I ran rMS-RPBEl calculations in VASP for 11 crystals that contain indium, and the table gives their volume per atom and density of states near the Fermi level.

```json
[
  {"crystal": "Y3InN", "structure": "Pm-3m", "volume per atom (Å³)": 22.503, "DOS within 0.2 eV of the Fermi level (states/eV per atom)": 0.403},
  {"crystal": "YInCu2", "structure": "Heusler", "volume per atom (Å³)": 18.100, "DOS within 0.2 eV of the Fermi level (states/eV per atom)": 0.344},
  {"crystal": "Er3InN", "structure": "Pm-3m", "volume per atom (Å³)": 22.280, "DOS within 0.2 eV of the Fermi level (states/eV per atom)": 1.788},
  {"crystal": "Sc3InN", "structure": "Pm-3m", "volume per atom (Å³)": 18.116, "DOS within 0.2 eV of the Fermi level (states/eV per atom)": 0.493},
  {"crystal": "In4NiPd", "structure": "P4/mmm", "volume per atom (Å³)": 20.804, "DOS within 0.2 eV of the Fermi level (states/eV per atom)": 0.426},
  {"crystal": "Ga3InBBi5", "structure": "R3m", "volume per atom (Å³)": 31.584, "DOS within 0.2 eV of the Fermi level (states/eV per atom)": 0.165},
  {"crystal": "Ga3InBSb5", "structure": "R3m", "volume per atom (Å³)": 28.335, "DOS within 0.2 eV of the Fermi level (states/eV per atom)": 0.056},
  {"crystal": "InNi3N", "structure": "Pm-3m", "volume per atom (Å³)": 11.433, "DOS within 0.2 eV of the Fermi level (states/eV per atom)": 0.355},
  {"crystal": "In4NiCu", "structure": "P4/mmm", "volume per atom (Å³)": 20.219, "DOS within 0.2 eV of the Fermi level (states/eV per atom)": 0.352},
  {"crystal": "HfInCu2", "structure": "Heusler", "volume per atom (Å³)": 16.001, "DOS within 0.2 eV of the Fermi level (states/eV per atom)": 0.317},
  {"crystal": "ScInCu2", "structure": "Heusler", "volume per atom (Å³)": 16.318, "DOS within 0.2 eV of the Fermi level (states/eV per atom)": 0.360}
]
```

The volume per atom does not follow the density of states near the Fermi level in any clear way here.